For 9 point defects in crystals that contain aluminium, I calculated the maximum gap near the Fermi level and maximum atomic spin moment with PBE in VASP. The results are in the table below.

```
crystal,crystal structure,defect,max. gap near the Fermi level (eV),max. spin moment of an atom (μB)
ScAlN2,Pmn2_1,"Sc vacancy, cell of 31 atoms",2.00,0.487
AlN,I4/mmm,"N interstitial, −2% biaxial strain in the (001) plane, cell of 33 atoms",3.40,0.228
AlGa5Se6,–,"Se-on-Ga antisite (site 3 of 3), sheet, cell of 36 atoms",0.70,0.310
AlGaO3,R-3,7.14% Zn,3.38,0.109
ZnAl6SiN8,Pm,"Zn-on-N antisite (site 5 of 6), cell of 32 atoms",1.41,0.198
AlSb,zinc blende,"H interstitial, cell of 33 atoms",0.53,0.171
TaNbAl2N4O2,P1,25% C,1.20,0.333
AlBN2,Cm,12.5% Cd,2.40,0.274
AlGa3S6,Cm,"Ga vacancy (site 3 of 3), cell of 29 atoms",0.78,0.223
```

In this table, the maximum gap near the Fermi level and the maximum atomic spin moment do not appear to be related in any clear way.